### Computed electron affinity and ionisation energy for films with (100) faces

All entries in the table come from PBEsol calculations in the unnamed code and give the electron affinity and ionisation energy of 12 films with (100) faces.

| crystal | crystal structure | film | electron affinity (eV) | ionisation energy (eV) |
|---|---|---|---|---|
| MgBi2O6(100) | P4_2/mnm | 4.9 Å | 6.982 | 7.78 |
| HfSnO4(100) | Cmmm | 6.8 Å | 5.915 | 7.73 |
| TiO2(100) | P2_1/c | 4.7 Å | 5.235 | 7.65 |
| Pb3O4(100) | Pbam | 17.0 Å | 4.883 | 6.02 |
| Si5C(100) | I-4m2 | 5.4 Å, H-capped | 3.896 | 4.09 |
| Zn5TeSe2S2(100) | Imm2 | 6.0 Å | 3.755 | 5.18 |
| HfSiO4(100) | Pmn2_1 | 4.5 Å | 3.476 | 6.46 |
| SiGe2Sn(100) | Pmn2_1 | 8.2 Å, H-capped | 3.472 | 4.53 |
| SnPb2Se3(100) | Immm | 4.3 Å | 3.386 | 4.76 |
| ThSeO(100) | P4/nmm | 4.0 Å | 3.286 | 6.04 |
| Y10S2O13(100) | – | 11 Å, S at the surface | 3.185 | 5.39 |
| La5As4P(100) | Immm | 4.3 Å | 2.588 | 3.52 |

A larger electron affinity mostly goes with a higher ionisation energy, though not in every case. Exceptions exist. One is Si5C(100), whose electron affinity of 3.896 eV is larger than the 3.286 eV of ThSeO(100), while its ionisation energy of 4.09 eV is lower than the 6.04 eV of ThSeO(100). The highest ionisation energy in the table belongs to MgBi2O6(100) (7.78 eV), the lowest ionisation energy to La5As4P(100) (3.52 eV).